Runs with PET-MAD-S 1.6 in UPET give the formation energy and mean nearest-neighbour distance of 8 crystals of three elements shown below. Unlike the other values, the mean atomic mass follows directly from the formula.

```
crystal    structure  mean atomic mass (u)  formation energy (eV/atom)  mean nearest-neighbour distance (Å)
Mg6SeS5         P31m                 32.09                       -1.64                                 2.46
Ti4CN           Cmmm                 36.25                       -1.14                                 2.09
AlGaS3           R-3                 38.58                       -0.94                                 2.38
Rb2Pd3Se4       Fddd                 89.56                       -0.84                                 2.74
Ti3VSi4         Pmmm                 38.36                       -0.47                                 2.57
Sc2Hf2Al3     P6/mmm                 75.41                       -0.37                                 2.82
HgSn5Se6        C2/m                105.66                       -0.37                                 2.97
Y2HfNb          Pmm2                112.30                        0.27                                 3.07
```

Of all entries, Y2HfNb has the highest formation energy, 0.27 eV/atom, and Mg6SeS5 the lowest, -1.64 eV/atom. A higher formation energy mostly goes with a larger mean nearest-neighbour distance. Not every pair follows the rule. The formation energy of Ti4CN is higher than that of Mg6SeS5, -1.14 eV/atom against -1.64 eV/atom, yet its mean nearest-neighbour distance, 2.09 Å, is smaller than that of Mg6SeS5, 2.46 Å.